Below are the longitudinal speed of sound, Debye temperature, bulk modulus and elastic constant C13 of 8 crystals that contain nitrogen. All values were calculated with SevenNet-l3i5 in SevenNet 0.13.0.

```
crystal  structure  longitudinal speed of sound (km/s)  elastic Debye temperature (K)  bulk modulus (GPa)  C13 (GPa)
Y2GaN3        P3m1                               5.303                            262                 113      113.6
Ti2SiN         R3m                               8.004                            614                 181      128.8
AlIn4N5       R-3m                               6.198                            479                 181      110.2
TiAlN2       P-4m2                               8.909                            636                 203      172.0
TiWN           R3m                               5.256                            334                 236      171.4
TaAlN2       P-3m1                               7.131                            636                 284       71.3
HfVCN          R3m                               7.081                            583                 309      202.7
HfV3N4      P4/mmm                               7.335                            413                 377      242.9
```

The mean Debye temperature was 584 K for the 3 crystals that contain aluminium, against 441 K for the rest. As a tendency, crystals with a higher longitudinal speed of sound also showed a higher Debye temperature. A counterexample was HfV3N4 compared with HfVCN. Its longitudinal speed of sound of 7.335 km/s exceeded the 7.081 km/s of HfVCN, but its Debye temperature of 413 K was lower than the 583 K of HfVCN.